## Iodine vacancies in crystals that contain iodine and their calculated maximum atomic spin moment, outward shift of the neighbours and maximum shift of a host atom

For this part of the work we calculated the maximum atomic spin moment, outward shift of the neighbours and maximum shift of a host atom of 7 iodine vacancies in crystals that contain iodine, using PBEsol as implemented in GPAW, and the results are collected in the table below.

| crystal | crystal structure | defect | max. spin moment of an atom (μB) | mean outward shift of neighbours (Å) | max. shift of a host atom (Å) |
|---|---|---|---|---|---|
| NaI | rock salt | I vacancy, cell of 31 atoms | 0.01 | -0.072 | 0.072 |
| SrLi4Se2I2 | P4/mmm | I vacancy (8-fold site), cell of 35 atoms | 0.01 | -0.040 | 0.059 |
| Ca2IN | R-3m | I vacancy, cell of 27 atoms | 0.01 | -0.023 | 0.059 |
| BaIF | P4/nmm | I vacancy, cell of 23 atoms | 0.01 | -0.016 | 0.077 |
| Cs3I2Br | Cmmm | I vacancy, cell of 23 atoms | 0.01 | -0.014 | 0.031 |
| BaIBr | – | I vacancy, sheet, cell of 35 atoms | 0.02 | 0.087 | 0.346 |
| KICl2 | P2_1/c | I vacancy (2-fold site), cell of 31 atoms | 0.24 | 0.467 | 0.804 |

In most cases, the crystals whose maximum atomic spin moment is larger are also those whose outward shift of the neighbours is larger. Among these crystals, the I vacancy in KICl2 has the largest outward shift of the neighbours, at 0.467 Å, while the I vacancy in NaI has the smallest, at -0.072 Å.